### Computed band gap and density of crystals of space group Pmm2

The table lists the band gap and density of 8 crystals of space group Pmm2, calculated with PBE in VASP.

```
crystal	band gap (eV)	density (g/cm³)
Al3S4I	0.63	2.22
Al2O3	3.66	3.46
Al3GaSb4	0.70	4.38
Al3InSb4	0.73	4.48
Ga4Sb3As	0.02	5.23
MgPtS3	0.00	5.95
In5Sb3As2	0.00	6.67
NdTl2P3	0.00	7.03
```

A higher density was, as a rule, accompanied by a smaller band gap. Against this tendency, the density of Al3InSb4 (4.48 g/cm³) exceeded that of Al3S4I (2.22 g/cm³), while the band gap of Al3InSb4, at 0.73 eV, was larger than that of Al3S4I, at 0.63 eV. For the 4 crystals that contain aluminium, the mean band gap came to 1.43 eV. For the remaining crystals it came to 0.01 eV.

It is known that PBE gives slightly larger volumes than measured, and hence slightly lower densities.